Transverse speed of sound, formation energy and Poisson's ratio computed for crystals that contain zirconium

For 13 crystals that contain zirconium, transverse speed of sound, formation energy and Poisson's ratio were computed at the SevenNet-l3i5 level with SevenNet, as listed below.

| crystal | structure | transverse speed of sound (km/s) | formation energy (eV/atom) | Poisson's ratio |
|---|---|---|---|---|
| ZrO2 | P4_2/nmc | 2.719 | -3.31 | 0.3759 |
| Sr2ZrTiO6 | Amm2 | 2.745 | -3.16 | 0.3648 |
| ZrVC | R3m | 2.779 | -0.48 | 0.3588 |
| ZrAl6W | P4/mmm | 2.789 | -0.35 | 0.3474 |
| Ba2SrZr3O9 | Amm2 | 3.290 | -3.22 | 0.3148 |
| ZrHf3TiN5 | Imm2 | 3.361 | -1.76 | 0.2952 |
| Mg4ZrHfO8 | C2/m | 3.546 | -2.97 | 0.2930 |
| NaLaZr2O6 | P4/mmm | 3.663 | -3.09 | 0.3105 |
| CeZr3O8 | Pm-3m | 3.759 | -3.30 | 0.3166 |
| BaZrO3 | cubic perovskite | 3.853 | -3.23 | 0.2519 |
| Zr2HfTiN4 | Pmm2 | 3.890 | -1.72 | 0.2834 |
| Zr2VN3 | Immm | 3.949 | -1.41 | 0.3185 |
| Ba3Zr2Nb2O12 | R-3m | 4.017 | -2.98 | 0.2610 |

The transverse speed of sound ranges from 2.719 km/s for ZrO2 to 4.017 km/s for Ba3Zr2Nb2O12. A higher transverse speed of sound tends to go with a lower Poisson's ratio in this set. Zr2VN3 and Mg4ZrHfO8 go against this: Zr2VN3 has the higher transverse speed of sound (3.949 km/s against 3.546 km/s), yet its Poisson's ratio is higher, 0.3185 against 0.2930.